The following values of c-axis lattice thermal conductivity at 300 K, mean nearest-neighbour distance and formation energy were computed for 17 crystals of space group P3m1. All calculations were performed with PET-OMat-S+D3(BJ) in UPET.

```
crystal,c-axis lattice thermal conductivity at 300 K (W/(m K)),mean nearest-neighbour distance (Å),formation energy (eV/atom)
Al3As2P,40,2.4056,-0.458
Ga5InAs6,9,2.4791,-0.249
Ga5InP6,26,2.3757,-0.342
Cd3TeS2,2,2.5822,-0.535
GaInP2,35,2.4100,-0.255
Al5GaN6,71,1.8971,-1.396
Zn2CdSe3,4,2.4810,-0.600
ScGaN2,37,1.9911,-1.139
Zn2CdTe3,3,2.6646,-0.360
Al2Ga4Sb3As3,12,2.5193,-0.185
CuInS2,3,2.3363,-0.480
Zn2BeTeSe2,14,2.3637,-0.560
Zn2BeS3,20,2.2048,-0.921
Ga5InSb6,5,2.6740,-0.062
ScAlN2,60,1.9475,-1.585
Zn3TeS2,6,2.3744,-0.645
Ga5InN6,53,1.9661,-0.481
```

Crystals with a larger mean nearest-neighbour distance are generally found to have a lower c-axis lattice thermal conductivity at 300 K, although the trend is not followed in every case. An exception to this is found in Al2Ga4Sb3As3 and CuInS2. The mean nearest-neighbour distance of Al2Ga4Sb3As3 is larger (2.5193 Å against 2.3363 Å), yet its c-axis lattice thermal conductivity at 300 K is higher, at 12 W/(m K) compared with 3 W/(m K). Of the crystals listed, Al5GaN6 has the highest c-axis lattice thermal conductivity at 300 K (71 W/(m K)), while Cd3TeS2 has the lowest c-axis lattice thermal conductivity at 300 K (2 W/(m K)). The 4 crystals that contain nitrogen have a mean c-axis lattice thermal conductivity at 300 K of 55 W/(m K), whereas the mean for the others is 14 W/(m K).